The following table gives change in volume per atom and distance to the site's neighbours for 17 point defects in crystals that contain tantalum. Each value is a calculated one. The method is PBEsol, and the program is the unnamed code.

| crystal | crystal structure | defect | change in volume (%) | mean distance to neighbours (Å) |
|---|---|---|---|---|
| Ta4N5 | I4/m | S-doped, cell of 36 atoms | 2.12 | 2.43 |
| TaInSe2S2 | P2_1/c | 6.25% As | 0.65 | 2.60 |
| ZrTa6C7 | R-3m | 5.56% Mo | −0.33 | 2.23 |
| Ta5Si3 | I4/mcm | Ga-doped, cell of 32 atoms | 0.43 | 2.78 |
| LiTaO3 | R3c | 12.5% Ga | −0.28 | 1.98 |
| Hf3TaC4 | P4/mmm | Zr-doped, cell of 32 atoms | 1.00 | 2.32 |
| Ta3SiC2 | P6_3/mmc | 6.25% B | 0.27 | 2.22 |
| Ta2O5 | Pmmn | 12.5% Lu | 3.12 | 2.15 |
| TaInO4 | P2/c | 25% Zn | −1.53 | 2.11 |
| Ta3S5 | P1 | As-doped, cell of 32 atoms | 0.36 | 2.58 |
| TaSbO5 | Pm | F-doped, cell of 28 atoms | 1.67 | 2.03 |
| Ta4NbN5 | P-6m2 | 5% C | 0.22 | 2.21 |
| TaCr2 | cubic Laves | Mo-doped, cell of 24 atoms | 1.54 | 2.49 |
| Ta3Pb | Pm-3n | 16.7% Nb | −0.03 | 3.09 |
| TiTa3C4 | Pm-3m | P-doped, cell of 32 atoms | 3.18 | 2.38 |
| Ta2Si | I4/mcm | 12.5% As | 0.45 | 2.63 |
| TaC | rock salt | S-doped, cell of 54 atoms | 1.63 | 2.43 |

In this table, the distance to the site's neighbours of Ta3Pb with 16.7% Nb is the largest, at 3.09 Å. That of LiTaO3 with 12.5% Ga is the smallest, at 1.98 Å. The distance to the site's neighbours and the change in volume per atom appear unrelated in this table.